### Calculated band gaps of crystals of space group R32

The table lists the band gaps of 9 crystals of space group R32, calculated with LAK in VASP. Structure relaxation had been done earlier with PBEsol. Mean atomic masses were taken from the chemical formulas, not from the calculations.

| crystal | mean atomic mass (u) | band gap (eV) |
|---|---|---|
| ScAlO3 | 24 | 5.26 |
| ScGaO3 | 33 | 4.89 |
| ScInO3 | 42 | 3.79 |
| La2ZrPbO6 | 67 | 2.11 |
| YAlSe3 | 71 | 1.69 |
| Zr3Hf3C2N2 | 86 | 0.00 |
| Zr3Hf2Al | 110 | 0.00 |
| Ta3Nb3Sn2 | 132 | 0.00 |
| Au10SbAs | 181 | 0.00 |

Where the band gap was larger, the mean atomic mass was usually lower. The series ScAlO3 5.26 eV, ScGaO3 4.89 eV, ScInO3 3.79 eV differed in one element only, taken down a group, and the band gap dropped at each step.